## Calculated band gap, elastic constant C44 and Young's modulus for crystals that contain sodium

The table below lists band gap, elastic constant C44 and Young's modulus for 13 crystals that contain sodium. All values were calculated with PBEsol in Quantum ESPRESSO. The calculations say nothing about whether all these crystals can be made. Some exist only on paper.

| crystal | structure | band gap (eV) | C44 (GPa) | Young's modulus (GPa) |
|---|---|---|---|---|
| Na3LiBr4 | P-43m | 4.207 | 4 | 7.37 |
| BaNa4S2Cl2 | P4/mmm | 2.243 | 5 | 19.19 |
| Na3Bi | Fm-3m | 0.000 | 23 | 26.28 |
| Cs2NaYCl6 | Fm-3m | 5.043 | 9 | 28.81 |
| Cs2NaScCl6 | Fm-3m | 3.970 | 11 | 31.88 |
| NaPb3 | Cu3Au type | 0.000 | 17 | 35.87 |
| NaAlSi | P4/nmm | 0.000 | 24 | 51.82 |
| NaInF2 | R-3m | 0.000 | 20 | 52.53 |
| NaAu2 | P6/mmm | 0.000 | 11 | 66.69 |
| NaZnP | P4/nmm | 0.854 | 26 | 72.74 |
| NaYF4 | R-3m | 6.774 | 27 | 80.21 |
| Ba2NaClO6 | Fm-3m | 0.943 | 57 | 135.84 |
| NaPbO2 | P4/mmm | 0.000 | 50 | 142.77 |

The Young's modulus ranges from 7.37 GPa for Na3LiBr4 to 142.77 GPa for NaPbO2. In most cases, a higher Young's modulus goes with a higher elastic constant C44. Compare NaAu2 and Na3Bi. Young's modulus: 66.69 GPa and 26.28 GPa. Elastic constant C44: 11 GPa and 23 GPa. So NaAu2 has the higher Young's modulus but the lower elastic constant C44.